# Computed formation energy, density, band gap and Poisson's ratio for crystals of four elements

For 17 crystals of four elements, the formation energy, density, band gap and Poisson's ratio were obtained from PBEsol calculations in VASP 6.6.1 and are collected in the following table.

```
crystal      structure  formation energy (eV/atom)  density (g/cm³)  band gap (eV)  Poisson's ratio
Sr2ZrSnO6        Fm-3m                       -2.86              5.8           4.13            0.262
CsTiTlF6          P3m1                       -3.02              5.2           4.11            0.221
CaMo2PbO8          I-4                       -2.25              5.7           2.63            0.324
Al2GaBN4          Pmm2                       -1.03              4.2           2.62            0.251
SiGe2SnO8         Imm2                       -1.98              6.0           1.76            0.273
RbNaLi2O2       Pmn2_1                       -1.43              2.7           1.64            0.245
ZnIn2Se3S           Cm                       -0.58              5.2           0.93            0.277
AlGa3Ag4O8        R-3m                       -1.51              7.1           0.88            0.352
Hf4Ni4GeSn3      P-43m                       -0.70             10.7           0.42            0.252
AlGa2P2N          Imm2                       -0.45              4.0           0.35            0.265
Ga2InB2As5       I-4m2                        0.05              5.5           0.22            0.250
YSc3Ni4Bi4       P-43m                       -0.69              8.9           0.18            0.251
Hf4Si3GeS4       I-42m                       -1.24              8.5           0.00            0.222
InBAsP            Pmm2                        0.14              5.2           0.00            0.297
Ta2WMoC4          Pmm2                       -0.23             13.3           0.00            0.261
SnPb3Te3Se      P4/mmm                       -0.38              7.9           0.00            0.255
Ba2SnPbO6        Fm-3m                       -2.06              7.8           0.00            0.248
```

For the crystals in the table, the Poisson's ratio gives no clear indication of the formation energy.